Results for single layers: mean nearest-neighbour distance and band gap

The table lists mean nearest-neighbour distance and band gap for 7 single layers. All values were calculated with SCAN in GPAW 26.7.0.

| crystal | mean nearest-neighbour distance (Å) | band gap (eV) |
|---|---|---|
| ZrSnSe4 | 2.69 | 0.00 |
| TiNbMoS6 | 2.42 | 0.00 |
| GeSb2Se4 | 2.77 | 0.21 |
| InBiTe3 | 3.00 | 0.62 |
| InBiSe3 | 2.79 | 1.33 |
| InBiS3 | 2.66 | 1.70 |
| Ga2SeS | 2.40 | 2.63 |

The band gap does not follow the mean nearest-neighbour distance in any clear way.